**Results for crystals that contain chromium: formation energy and transverse speed of sound**

The following table holds formation energy and transverse speed of sound of 10 crystals that contain chromium, as computed with PET-OMat-S in UPET 0.3.1. Unlike the other columns, the mean atomic mass is read off the formula rather than computed.

\begin{tabular}{lrrrr}
\hline
crystal & structure & formation energy (eV/atom) & transverse speed of sound (km/s) & mean atomic mass (u) \\
\hline
TiNbCrN3 & P-3m1 & -1.0556 & 4.272 & 39 \\
Zr4CrN5 & Immm & -1.5013 & 4.244 & 49 \\
Cr12CdHgGe2 & Fm-3 & 0.2598 & 2.966 & 68 \\
TiCrN2 & Imma & -1.1037 & 4.578 & 32 \\
NbCr3C4 & C2/m & 0.0209 & 4.290 & 37 \\
ZrTi3CrN5 & Cm & -1.4692 & 4.867 & 36 \\
Cr4W3MoN8 & P-3m1 & -0.4381 & 4.222 & 60 \\
Cr2Cu2C & P4/mmm & 0.5239 & 3.487 & 49 \\
CrCuTe2 & P4/mmm & 0.0178 & 1.834 & 93 \\
HfNbCrN3 & P3m1 & -1.0736 & 3.377 & 61 \\
\hline
\end{tabular}

For the transverse speed of sound, ZrTi3CrN5 leads the table with 4.867 km/s, and CrCuTe2 comes last with 1.834 km/s. We see a general tendency for a higher mean atomic mass to go with a lower transverse speed of sound. Compare ZrTi3CrN5 with TiCrN2: the mean atomic mass of ZrTi3CrN5 is higher (36 u against 32 u), and still its transverse speed of sound is higher, at 4.867 km/s against 4.578 km/s. Averaged over the 6 crystals that contain nitrogen, the transverse speed of sound is 4.260 km/s, against 3.144 km/s for the rest.